### Calculated mean nearest-neighbour distance and formation energy of crystals of space group P3m1

The table lists mean nearest-neighbour distance and formation energy for 10 crystals of space group P3m1, calculated with r2SCAN in VASP. Mean atomic masses come from the chemical formulas, not from the calculations.

```
crystal       mean atomic mass (u)  mean nearest-neighbour distance (Å)  formation energy (eV/atom)
KTiTlF6                      45.04                                 2.10                      -3.271
Ti2VCN2                      31.12                                 2.09                      -1.476
Al3In3PN5                    43.87                                 2.01                      -0.637
MgCdHgTe3                   120.02                                 2.82                      -0.596
Zn5PbTe6                    108.31                                 2.69                      -0.495
Ni2Ir5Si2Ge2                116.36                                 2.48                      -0.245
PdPtAsI                     125.83                                 2.68                      -0.115
In3As2N                      84.72                                 2.41                      -0.084
SiGe6Sn                      72.82                                 2.46                       0.054
SiGe7Sn4                     84.28                                 2.53                       0.085
```

- No crystal in the table exceeds MgCdHgTe3 in mean nearest-neighbour distance (2.82 Å), and none falls below Al3In3PN5 (2.01 Å).
- Crystals with a larger mean nearest-neighbour distance tend to have a higher mean atomic mass.
- The tendency fails for Ti2VCN2 compared with Al3In3PN5. Its mean nearest-neighbour distance is larger (2.09 Å against 2.01 Å), but its mean atomic mass is lower (31.12 u against 43.87 u).
- Ni2Ir5Si2Ge2 and SiGe6Sn have nearly the same mean nearest-neighbour distance (2.48 Å and 2.46 Å) but clearly different mean atomic masses (116.36 u and 72.82 u).